Calculated values: formation energy, maximum atomic spin moment, volume per atom and Fermi velocity of crystals of two elements

For 15 crystals of two elements I calculated formation energy, maximum atomic spin moment, volume per atom and Fermi velocity with WC. The runs were done in GPAW 26.7.0, and the results are in the table.

| crystal | structure | formation energy (eV/atom) | max. spin moment of an atom (μB) | volume per atom (Å³) | mean Fermi velocity (×10⁵ m/s) |
|---|---|---|---|---|---|
| CrFe3 | R-3m | 0.06 | 1.973 | 11.008 | 3.03 |
| CoCu2 | CdI2 type | 0.10 | 1.488 | 11.110 | 3.90 |
| Ni3Pd | Cu3Au type | 0.04 | 0.748 | 11.633 | 2.63 |
| Ni3Pt | Cu3Au type | −0.06 | 0.722 | 11.769 | 2.57 |
| MnCu3 | Cu3Au type | 0.17 | 3.476 | 12.146 | 3.21 |
| CoRu | CsCl type | 0.35 | 1.313 | 12.147 | 3.20 |
| Ni3Au | Cu3Au type | 0.10 | 0.557 | 12.253 | 2.21 |
| FeRh | CsCl type | 0.02 | 3.081 | 13.222 | 3.03 |
| CoPt | CsCl type | 0.12 | 1.859 | 13.245 | 2.39 |
| TiCu | CsCl type | −0.06 | 0.483 | 14.130 | 2.91 |
| MnPt3 | Cu3Au type | −0.30 | 3.607 | 14.681 | 3.83 |
| VPt | CsCl type | −0.20 | 1.507 | 14.755 | 3.01 |
| CoSn | CsCl type | 0.09 | 0.620 | 15.044 | 2.37 |
| MnAu3 | Cu3Au type | 0.04 | 3.985 | 16.855 | 5.80 |
| CoPb | CsCl type | 0.55 | 0.952 | 17.121 | 3.82 |

The largest maximum atomic spin moment in the table belongs to MnAu3 (3.985 μB), the smallest to TiCu (0.483 μB). Fermi velocity tends to follow maximum atomic spin moment: the entries with a larger maximum atomic spin moment mostly show a higher Fermi velocity. The tendency breaks for FeRh and CoCu2. Although the maximum atomic spin moment of FeRh (3.081 μB) is larger than that of CoCu2 (1.488 μB), the Fermi velocity of FeRh (3.03 ×10⁵ m/s) is lower than that of CoCu2 (3.90 ×10⁵ m/s). For the 3 entries that contain manganese, the average maximum atomic spin moment comes to 3.689 μB, and for the remainder to 1.275 μB.